For 12 crystals that contain tungsten, the mean nearest-neighbour distance and density given below were obtained from PBE+U calculations performed in SIESTA 5.4.2.

| crystal | mean nearest-neighbour distance (Å) | density (g/cm³) |
|---|---|---|
| CrWO6 (P4mm) | 1.7317 | 4.9 |
| CrWMo2O12 (P1) | 1.7515 | 4.7 |
| Mg2CrWO8 (Amm2) | 1.7789 | 4.3 |
| WMoO6 (P2_1) | 1.7953 | 5.4 |
| WMoO6 (P4mm) | 1.8289 | 5.4 |
| AlCuW2O8 (P2) | 1.8879 | 7.5 |
| WTeO6 (P4mm) | 1.8886 | 5.8 |
| GaCuW2O8 (P2) | 1.8994 | 7.7 |
| LiInW2O8 (P2) | 1.9034 | 7.0 |
| ScCuW2O8 (P2) | 1.9049 | 7.0 |
| NaInW2O8 (P2) | 1.9202 | 6.9 |
| InAgW2O8 (P2) | 1.9271 | 7.6 |

InAgW2O8 has the largest mean nearest-neighbour distance in the table (1.9271 Å), and CrWO6 the smallest mean nearest-neighbour distance (1.7317 Å). For the majority of entries, a higher density is accompanied by a larger mean nearest-neighbour distance. AlCuW2O8 and NaInW2O8 depart from this tendency. AlCuW2O8 has the higher density (7.5 g/cm³ against 6.9 g/cm³), yet its mean nearest-neighbour distance (1.8879 Å) is smaller than that of NaInW2O8 (1.9202 Å).